Table of elastic constant C33, density and Poisson's ratio for crystals of space group I-4m2

Here are 9 crystals of space group I-4m2 with their elastic constant C33, density and Poisson's ratio, calculated with rigid-ion Morse using LAMMPS 22 Jul 2025. The mean atomic mass in the table is not a calculated result. It follows directly from the formula.

```
crystal     mean atomic mass (u)  C33 (GPa)  density (g/cm³)  Poisson's ratio
ZrSi2SnO8                     33      408.1              5.0             0.31
Zr2SiGeO8                     34      429.2              5.0             0.32
TiSiO4                        23      239.5              3.8             0.32
TiSi2SnO8                     29      291.0              4.6             0.33
SiGeSn2O8                     39      319.6              5.8             0.34
ZrSiGeSnO8                    37      379.8              5.3             0.35
Mg2Zn3O5                      32      156.3              4.6             0.38
SnSiO4                        35      269.8              5.3             0.41
CaZn2O3                       36      135.2              4.5             0.46
```

The highest elastic constant C33 belongs to Zr2SiGeO8 (429.2 GPa), while CaZn2O3 has the lowest (135.2 GPa). There is a tendency for a higher elastic constant C33 to come with a lower Poisson's ratio. ZrSiGeSnO8 doesn't follow this. Its elastic constant C33 is higher than that of TiSiO4 (379.8 GPa against 239.5 GPa), yet its Poisson's ratio, 0.35, is higher than the 0.32 of TiSiO4. Taking the 3 crystals that contain zirconium, the mean elastic constant C33 is 405.7 GPa, against 235.2 GPa for the rest.

Keep in mind that some of these crystals exist only on paper, and the calculations say nothing about whether each one can be made.